Each of the 10 films with (100) faces below appears with its band gap, electron affinity and mean nearest-neighbour distance, computed with PBEsol in VASP 6.6.1.

\begin{tabular}{lrrrrr}
\hline
crystal & crystal structure & film & band gap (eV) & electron affinity (eV) & mean nearest-neighbour distance (Å) \\
\hline
MgZn2Te2Se(100) & Imm2 & 8.5 Å & 1.974 & 3.5 & 2.525 \\
Sn3PbO8(100) & Cmmm & 6.8 Å & 1.010 & 6.7 & 2.030 \\
MgFeF4(100) & Cmmm & 6.7 Å & 0.153 & 5.5 & 1.963 \\
ZrO2(100) & P4\_2/nmc & 9.0 Å & 3.024 & 2.1 & 2.056 \\
VSnO4(100) & Cmmm & 6.5 Å & 0.408 & 6.2 & 1.881 \\
CdHgS2(100) & Pca2\_1 & 7.2 Å & 1.222 & 4.6 & 2.451 \\
ZrHfO4(100) & Pmmn & 5.4 Å & 2.529 & 2.2 & 2.064 \\
MgZn2S3(100) & I-4m2 & 5.8 Å & 2.484 & 3.5 & 2.303 \\
Zn4CdSe5(100) & I-4m2 & 8.1 Å & 1.655 & 4.0 & 2.421 \\
PbTe(100) & NiAs type & 8.9 Å & 0.571 & 3.9 & 3.065 \\
\hline
\end{tabular}

On the whole, the band gap runs against the electron affinity, with a larger electron affinity usually accompanied by a smaller band gap. This does not hold for Sn3PbO8(100) and MgFeF4(100). The electron affinity of Sn3PbO8(100) is larger (6.7 eV against 5.5 eV), while its band gap is larger (1.010 eV against 0.153 eV). A further exception is found for CdHgS2(100) and PbTe(100): CdHgS2(100) has the larger electron affinity (4.6 eV against 3.9 eV), yet its band gap is larger, at 1.222 eV compared with 0.571 eV for PbTe(100). At 3.024 eV, the band gap of ZrO2(100) is the largest in the table, while MgFeF4(100) has the smallest, 0.153 eV.